### Table of sheets that contain sulfur with minimum direct gap and electron affinity

The following table holds minimum direct gap and electron affinity of 16 sheets that contain sulfur, as computed with optB86b-vdW in VASP 6.6.1. We take structures that were relaxed beforehand with PBE+D3(BJ), not with the method of these calculations.

```
crystal                     form  minimum direct gap (eV)  electron affinity (eV)
TaReS4              single layer                     1.55                   4.520
InS                 single layer                     1.97                   4.685
WMo2S6              single layer                     1.73                   4.276
ZrHfS4              single layer                     1.11                   5.401
PtSnS4                  2 layers                     1.38                   5.020
ZrS2                    2 layers                     1.62                   5.507
GaS                 single layer                     2.64                   3.913
HfS2                    2 layers                     1.99                   5.343
SnS2                    4 layers                     1.63                   5.399
Hf2TiS6                 2 layers                     0.52                   5.765
PtSnSe2S2           single layer                     1.49                   4.893
WMoS4               single layer                     1.80                   4.167
MoS2       turned 180°, S over S                     1.80                   4.309
MgAu2SiS4               2 layers                     1.83                   3.721
ZrSnS4                  2 layers                     0.88                   6.497
Pd3P2S8                 3 layers                     1.63                   4.856
```

For the minimum direct gap, GaS leads the table with 2.64 eV, and Hf2TiS6 comes last with 0.52 eV. The minimum direct gap and the electron affinity tend to move in opposite directions: a larger minimum direct gap usually comes with a smaller electron affinity.

Not every pair follows the pattern. For HfS2 and TaReS4, the minimum direct gaps are 1.99 eV and 1.55 eV, so HfS2 has the larger minimum direct gap, yet the electron affinities are 5.343 eV and 4.520 eV, and the electron affinity of HfS2 is the larger one. The 3 crystals that contain zirconium have a mean minimum direct gap of 1.20 eV. The others average 1.69 eV.